I ran PBE calculations in VASP 6.6.1 for 17 sheets that contain zinc, and the table collects the resulting mean nearest-neighbour distance and band gap.

| crystal | mean nearest-neighbour distance (Å) | band gap (eV) |
|---|---|---|
| MgZnCl4 | 2.50 | 4.494 |
| ZnCdBr4 | 2.69 | 3.268 |
| ZnGeCl6 | 2.35 | 2.562 |
| TiZnCl2O2 | 2.11 | 2.171 |
| MgMnZn2Cl8 | 2.50 | 2.151 |
| MnZnCl4 | 2.51 | 1.890 |
| ZnPbO2 | 2.11 | 1.673 |
| ZnSnI4 | 2.95 | 1.564 |
| ZnGeBr6 | 2.54 | 1.464 |
| ZnTe | 2.73 | 0.789 |
| Zn3GeSe4 | 2.55 | 0.000 |
| MnZnPCl | 2.38 | 0.000 |
| Sc2ZnS4 | 2.40 | 0.000 |
| ZnSiCS | 1.96 | 0.000 |
| Ta2ZnSe5 | 2.50 | 0.000 |
| Ta4ZnNiSe10 | 2.46 | 0.000 |
| ZnBeSi2C2S2 | 1.92 | 0.000 |

The 3 crystals that contain selenium average 0.000 eV in band gap. The remaining ones average 1.573 eV. The band gap tells me little about the mean nearest-neighbour distance here. The two do not seem to be related in any clear way.